## Formation energy, volume per atom and maximum atomic spin moment of crystals of space group P6_3mc that contain oxygen

Calculated values of the formation energy, volume per atom and maximum atomic spin moment for 10 crystals of space group P6_3mc that contain oxygen are summarized below. The calculations used PBE+U as implemented in VASP.

```
crystal     formation energy (eV/atom)  volume per atom (Å³)  max. spin moment of an atom (μB)
Ni3Cu2SbO8                       −1.25                  10.8                               1.7
CsCrSe2O6                        −1.73                  18.5                               2.9
Na2Mn3RuO8                       −1.77                  11.8                               4.0
NbMn3Cu2O8                       −1.93                  11.5                               4.2
Ba3Fe2WO9                        −2.59                  14.1                               4.2
Sr3MnIr2O9                       −2.14                  13.2                               4.2
Mn4InO8                          −1.91                  11.7                               4.5
Eu4Cl6O                          −2.95                  26.1                               6.7
Eu4Br6O                          −2.61                  29.8                               6.7
Eu4I6O                           −2.15                  35.8                               6.7
```

The volume per atom ranges from 10.8 Å³ for Ni3Cu2SbO8 to 35.8 Å³ for Eu4I6O. In general, the formation energy is lower where the volume per atom is larger, with some exceptions. Compared with NbMn3Cu2O8, CsCrSe2O6 has a larger volume per atom (18.5 Å³ versus 11.5 Å³) but a formation energy that is higher (−1.73 eV/atom versus −1.93 eV/atom), contrary to the general tendency. The tendency likewise fails for Eu4I6O and Eu4Cl6O. At 35.8 Å³, the volume per atom of Eu4I6O is larger than the 26.1 Å³ of Eu4Cl6O, while its formation energy, at −2.15 eV/atom, is higher than that of Eu4Cl6O (−2.95 eV/atom).